### The minimum direct gap and effective electron mass of crystals of space group C2

Below you will find 12 crystals of space group C2. Their minimum direct gap and effective electron mass were calculated with PBEsol, and VASP was the program used.

| crystal | minimum direct gap (eV) | electron mass (mₑ) |
|---|---|---|
| Al2Ga4SbAs4P | 0.57 | 0.06 |
| LiIn5Te8 | 0.43 | 0.09 |
| MgZn4CdSe6 | 1.23 | 0.10 |
| Ga3In5Se8 | 0.61 | 0.29 |
| MgZn2CdSi2O8 | 2.63 | 0.34 |
| Sc3InB2N6 | 0.95 | 0.41 |
| Ge2CO6 | 3.76 | 0.52 |
| LiAl4Cu3O8 | 1.43 | 0.62 |
| K6HS2Cl | 2.24 | 0.66 |
| ZrSiO4 | 4.98 | 0.68 |
| Hf3GeO8 | 4.64 | 0.71 |
| LaLuTa2O8 | 4.02 | 1.43 |

As a general pattern, the minimum direct gap tends to be larger where the effective electron mass is larger. Some crystals may not follow it. Exceptions do occur, such as LiAl4Cu3O8 compared with MgZn2CdSi2O8. With 0.62 mₑ against 0.34 mₑ, LiAl4Cu3O8 has the larger effective electron mass, but its minimum direct gap (1.43 eV) is smaller than that of MgZn2CdSi2O8 (2.63 eV).

For a further exception, take K6HS2Cl and Ge2CO6. You would expect K6HS2Cl, with the larger effective electron mass of 0.66 mₑ against 0.52 mₑ, to follow the trend. Its minimum direct gap, however, is smaller: 2.24 eV for K6HS2Cl compared with 3.76 eV for Ge2CO6. If we average separately, the 6 crystals that contain oxygen reach a mean minimum direct gap of 3.58 eV, and the rest reach 1.01 eV.